The density of states near the Fermi level, distance to the site's neighbours and change in volume per atom of point defects in crystals that contain zirconium

Below are 9 point defects in crystals that contain zirconium with their density of states near the Fermi level, distance to the site's neighbours and change in volume per atom, each calculated with r2SCAN using GPAW.

| crystal | crystal structure | defect | DOS within 0.4 eV of the Fermi level (states/eV per atom) | mean distance to neighbours (Å) | change in volume (%) |
|---|---|---|---|---|---|
| ZrN | rock salt | 25% P | 0.379 | 2.395 | 14.27 |
| ZrTi2TaSi8 | Pmm2 | 12.5% Sb | 0.440 | 2.704 | 6.53 |
| ZrAl3 | I4/mmm | 25% Y | 0.265 | 2.956 | 3.03 |
| Zr5HfN6 | P-6m2 | 16.7% C | 0.245 | 2.286 | 1.46 |
| Zr | hcp | 6.25% Hf | 0.947 | 3.200 | -0.26 |
| ZrCo2Si2 | I4/mmm | Hf-doped, cell of 25 atoms | 0.486 | 2.958 | -0.30 |
| ZrTaPb2O6 | P4/mmm | 16.7% N | 0.000 | 2.074 | -0.41 |
| ZrCo2 | cubic Laves | 25% Nb | 1.248 | 2.835 | -1.72 |
| ZrHfMo4 | F-43m | 25% Cr | 0.609 | 2.619 | -4.44 |

The density of states near the Fermi level spans from 0.000 states/eV per atom for ZrTaPb2O6 with 16.7% N to 1.248 states/eV per atom for ZrCo2 with 25% Nb. If you sort the crystals by distance to the site's neighbours, the density of states near the Fermi level mostly increases along with it, though a few crystals break the pattern. One exception is ZrAl3 with 25% Y, with a distance to the site's neighbours of 2.956 Å and a density of states near the Fermi level of 0.265 states/eV per atom, compared with ZrHfMo4 with 25% Cr, with a distance to the site's neighbours of 2.619 Å and a density of states near the Fermi level of 0.609 states/eV per atom. Its distance to the site's neighbours is larger, but its density of states near the Fermi level is lower.